### Volume per atom and density of crystals of space group R-3m

Calculations with revPBE in VASP 6.6.1 gave the volume per atom and density listed here for 8 crystals of space group R-3m. Unlike the other columns, the mean atomic mass follows directly from each formula.

```
crystal  volume per atom (Å³)  density (g/cm³)  mean atomic mass (u)
B                        7.34                2                  10.8
CsSe2N                  25.31                5                  76.2
Sb                      32.82                6                 121.8
Te                      33.49                6                 127.6
CuAu                    15.64               14                 130.3
PdPt                    15.63               16                 150.8
BiTe                    34.57                8                 168.3
Bi                      38.18                9                 209.0
```

At 16 g/cm³, the density of PdPt is the highest in the table. The lowest is that of B, at 2 g/cm³. The density and the mean atomic mass tend to rise together: a higher density usually goes with a higher mean atomic mass. The tendency does not hold for CuAu and BiTe. Although the density of CuAu, 14 g/cm³, is higher than that of BiTe, 8 g/cm³, its mean atomic mass of 130.3 u is lower than the 168.3 u of BiTe. BiTe is less dense than CuAu even with heavier atoms. Density equals mean atomic mass over volume per atom, and the atoms of BiTe occupy more space (34.57 Å³ against 15.64 Å³). That volume difference is the cause.